## Results for crystals that contain oxygen: densities of states near the Fermi level

Listed below are 13 crystals that contain oxygen together with their densities of states near the Fermi level. These values were obtained from PBEsol calculations in GPAW. The crystal structures used here had previously been relaxed with r2SCAN. The mean atomic mass is included for reference. It is determined by the formula, not by the calculations.

| crystal | structure | mean atomic mass (u) | DOS within 0.2 eV of the Fermi level (states/eV per atom) |
|---|---|---|---|
| Fe2O3 | R-3c | 31.94 | 1.281 |
| Ti6NO2 | P-31m | 37.02 | 0.687 |
| BeCu3O4 | P-43m | 32.96 | 0.671 |
| RuO2 | rutile | 44.36 | 0.578 |
| VCoO4 | Cmmm | 28.98 | 0.511 |
| Ba2CoWO6 | Fm-3m | 61.34 | 0.475 |
| CoWPb2O6 | Fm-3m | 75.32 | 0.441 |
| WMoO5 | I4mm | 51.40 | 0.382 |
| VPbO3 | P4mm | 61.23 | 0.338 |
| TiAlBi2O6 | R3 | 58.88 | 0.328 |
| NbWO5 | I4mm | 50.96 | 0.263 |
| Ba2CdGeO5 | Pmm2 | 59.97 | 0.151 |
| Sb4TeSO4 | Cmmm | 71.07 | 0.088 |

At 1.281 states/eV per atom, the density of states near the Fermi level of Fe2O3 is the highest in this set. That of Sb4TeSO4, at 0.088 states/eV per atom, is the lowest. The data indicate that density of states near the Fermi level and mean atomic mass tend to move in opposite directions. A higher density of states near the Fermi level is mostly accompanied by a lower mean atomic mass. The tendency is not followed by Ba2CoWO6 and NbWO5. Here Ba2CoWO6 has the higher density of states near the Fermi level, 0.475 states/eV per atom compared with 0.263 states/eV per atom, while its mean atomic mass of 61.34 u is higher than the value of 50.96 u for NbWO5. The results for CoWPb2O6 and Ba2CdGeO5 do not follow the tendency either. CoWPb2O6 shows the higher density of states near the Fermi level of the two (0.441 states/eV per atom compared with 0.151 states/eV per atom), whereas its mean atomic mass, at 75.32 u, is higher than the value of 59.97 u obtained for Ba2CdGeO5.